With PBE+U in VASP, the formation energy, maximum atomic spin moment, volume per atom and lattice parameter b were calculated for 10 crystals of space group C222 that contain oxygen, and the table collects the results.

```
crystal      formation energy (eV/atom)  max. spin moment of an atom (μB)  volume per atom (Å³)   b (Å)
BaV2O6                           −2.707                               0.0                  16.6  12.954
La3YV4O16                        −3.218                               0.0                  15.1  10.506
NaTi2NiO6                        −2.579                               2.1                  17.9   9.863
NaNiSi2O6                        −2.414                               2.1                  14.5   9.496
Zn3Cr8CoO16                      −2.235                               2.9                  10.9   8.487
Cr3Co9O16                        −1.490                               3.0                  10.5   8.404
FeHgGe2O6                        −1.612                               3.7                  17.4  10.684
LiMnGe2O6                        −2.069                               3.8                  15.2  10.580
Mn8Cd3CoO16                      −1.859                               3.9                  12.2   8.393
Mn7Fe4CuO16                      −1.839                               4.5                  11.4   8.929
```

A larger maximum atomic spin moment mostly goes with a higher formation energy. The tendency does not hold for Mn8Cd3CoO16 and Cr3Co9O16: the maximum atomic spin moment of Mn8Cd3CoO16 is larger (3.9 μB against 3.0 μB), but its formation energy, −1.859 eV/atom, is lower than that of Cr3Co9O16, −1.490 eV/atom. The mean formation energy is −1.861 eV/atom for the 3 crystals that contain cobalt and −2.348 eV/atom for all others.